Overview of work function, mean nearest-neighbour distance, density of states near the Fermi level and surface energy for films with (110) faces

This page gives calculated work function, mean nearest-neighbour distance, density of states near the Fermi level and surface energy for 8 films with (110) faces. The calculations were done in Quantum ESPRESSO at the LDA level.

```
crystal	crystal structure	film	work function (eV)	mean nearest-neighbour distance (Å)	DOS within 0.2 eV of the Fermi level (states/eV per atom)	surface energy (J/m²)
SrMgScCd(110)	P4mm	10.4 Å	3.387	3.003	0.94	0.80
LaSe(110)	rock salt	6.3 Å	2.778	2.924	0.60	1.09
HgPd(110)	P4/mmm	8.5 Å	4.846	2.758	0.36	1.22
Mo(110)	bcc	11.0 Å	4.832	2.623	0.82	3.30
WAs(110)	I4_1md	5.9 Å	4.739	2.501	0.63	1.61
Cu(110)	fcc	7.5 Å	4.882	2.427	0.32	2.12
HfC(110)	rock salt	14.5 Å	3.936	2.238	0.31	4.10
LiInO(110)	P4/mmm	4.1 Å	4.055	2.089	0.19	0.68
```

There is a rough trend that the mean nearest-neighbour distance is larger where the density of states near the Fermi level is higher. The trend breaks for Mo(110) and LaSe(110). Mo(110) has a density of states near the Fermi level of 0.82 states/eV per atom and LaSe(110) one of 0.60 states/eV per atom, yet the mean nearest-neighbour distance is 2.623 Å for Mo(110) and 2.924 Å for LaSe(110), so smaller for Mo(110). In terms of mean nearest-neighbour distance, LiInO(110) sits at the low end with 2.089 Å and SrMgScCd(110) at the high end with 3.003 Å.